Crystals of two elements: mean nearest-neighbour distance and elastic constant C12

Calculations with MACE-MPA-0 in MACE gave the mean nearest-neighbour distance and elastic constant C12 shown here. The table contains 14 crystals of two elements.

| crystal | structure | mean nearest-neighbour distance (Å) | C12 (GPa) |
|---|---|---|---|
| In3Au2 | P-3m1 | 2.8662 | 45.0 |
| CoCl2 | I-42d | 2.2538 | 0.7 |
| NiAg | R-3m | 2.7352 | 98.4 |
| FePd4 | R-3m | 2.6830 | 114.3 |
| Ni3Pd4 | R-3m | 2.5673 | 125.1 |
| Ru2P3 | P6_3/mmc | 2.3221 | 142.0 |
| SnO2 | fluorite | 2.2070 | 68.1 |
| ZrS | rock salt | 2.6182 | 60.8 |
| Sr7Ca | Fm-3m | 4.2272 | 11.0 |
| Al2Ru | P4/mmm | 2.5381 | 47.1 |
| ZrN | NiAs type | 2.3081 | 112.2 |
| Zr3C | P6_322 | 2.2984 | 88.1 |
| NbMo7 | Im-3m | 2.7503 | 187.3 |
| CoCu5 | P-3m1 | 2.5465 | 105.5 |

The elastic constant C12 and the mean nearest-neighbour distance show no clear relation in this table.